# Substitution energy and change in volume per atom of silicon-doped crystals from calculation

The substitution energy and change in volume per atom in this table belong to 10 silicon-doped crystals and result from calculations with MACE-MPA-0+D3(BJ) in MACE.

```
crystal       crystal structure                                                             defect  substitution energy (eV)  change in volume (%)
ScAl2InN4                   I-4  Si-doped, −1% biaxial strain in the (001) plane, cell of 32 atoms                    -2.089                -2.655
Sb3AsTe2Se3S                 Cm                                         Si-doped, cell of 30 atoms                     0.451                -1.932
InSb                zinc blende                                         Si-doped, cell of 32 atoms                     0.871                -1.432
BaHgGeSe4                  Ama2                                         Si-doped, cell of 28 atoms                    -0.597                -0.500
Ga4Te3S                      Cm                                         Si-doped, cell of 32 atoms                     0.742                -0.264
AlGaO3                       R3                                         Si-doped, cell of 40 atoms                     1.125                -0.086
CuSbS2                     Pnma                                         Si-doped, cell of 32 atoms                     1.774                 0.165
AlGaBAs3                 C222_1                                         Si-doped, cell of 24 atoms                    -0.678                 3.125
Al2Ga2P3N                    C2                                         Si-doped, cell of 32 atoms                     2.745                 4.334
InAlN2                     P3m1                                         Si-doped, cell of 36 atoms                     3.689                 4.411
```

Si-doped InAlN2 has the highest substitution energy in the table, 3.689 eV, and Si-doped ScAl2InN4 has the lowest, -2.089 eV. You can see a tendency for the change in volume per atom to be larger where the substitution energy is higher. Si-doped InSb and Si-doped AlGaBAs3 go against the tendency. The substitution energy of Si-doped InSb is higher (0.871 eV, compared with -0.678 eV), and still its change in volume per atom is smaller: -1.432 % compared with 3.125 %.